Here we compare 8 crystals of space group P3m1 by their density and volume per atom. The values are not measured but calculated, with PBE+U in VASP.

| crystal | density (g/cm³) | volume per atom (Å³) |
|---|---|---|
| NaCuCl2 | 2.65 | 24.7 |
| MgPb2SeS2 | 6.48 | 24.8 |
| ZnPbS2 | 5.29 | 26.4 |
| Zn5CdTe3Se3 | 5.43 | 27.0 |
| Zn5HgTe3Se3 | 5.86 | 27.1 |
| Zn5PbTe3Se3 | 5.68 | 28.1 |
| CdPbS2 | 5.18 | 30.8 |
| HgPbS2 | 6.24 | 31.4 |

In this table, density and volume per atom show no clear relation to each other. To obtain the density, divide the mean atomic mass in u by the volume per atom in Å³, then multiply by 1.6605 to convert to g/cm³. Along ZnPbS2 26.4 Å³, CdPbS2 30.8 Å³, HgPbS2 31.4 Å³, where one element moves down its group while the rest stay the same, the volume per atom increases step by step. Looking down the column for volume per atom, we find the largest value for HgPbS2 (31.4 Å³) and the smallest for NaCuCl2 (24.7 Å³).